# Films with (11-20) faces compared by mean nearest-neighbour distance and band gap

Below are the mean nearest-neighbour distance and band gap of 11 films with (11-20) faces. They come from PBEsol calculations in Quantum ESPRESSO.

| crystal | crystal structure | film | mean nearest-neighbour distance (Å) | band gap (eV) |
|---|---|---|---|---|
| PtRu(11-20) | WC type | 9.6 Å | 2.5899 | 0.00 |
| SnGeSiC(11-20) | P3m1 | 3.7 Å | 1.9917 | 0.75 |
| B5Sb2AsP2(11-20) | R3m | 6.9 Å | 2.0046 | 0.29 |
| PdAs2O6(11-20) | P-31m | 9.8 Å | 1.8479 | 0.19 |
| In2NiCu2Au(11-20) | P3m1 | 8.8 Å | 2.5825 | 0.00 |
| Cd2NF(11-20) | R-3m | 6.9 Å | 2.2534 | 0.00 |
| Al3Ga2B5N10(11-20) | – | 7 Å, Ga at the surface | 1.5934 | 1.99 |
| AlGaB2N4(11-20) | P3m1 | 7.2 Å | 1.5980 | 2.19 |
| MgCdSe2(11-20) | R3m | 8.5 Å | 2.5464 | 1.95 |
| Si3Ge5C2(11-20) | R3m | 5.4 Å | 2.1048 | 0.00 |
| TaNbN2(11-20) | P-6m2 | 7.3 Å | 2.1277 | 0.00 |

With similar mean nearest-neighbour distances of 2.5825 Å and 2.5464 Å, In2NiCu2Au(11-20) and MgCdSe2(11-20) still differ in band gap, at 0.00 eV and 1.95 eV. The band gap largely runs against the mean nearest-neighbour distance. Crystals with a larger mean nearest-neighbour distance mostly show a smaller band gap. An exception is MgCdSe2(11-20). Its mean nearest-neighbour distance of 2.5464 Å is larger than the 1.8479 Å of PdAs2O6(11-20). Its band gap of 1.95 eV is larger than the 0.19 eV of PdAs2O6(11-20). For the 3 crystals that contain boron, the band gap averages 1.49 eV. The remaining crystals average 0.36 eV.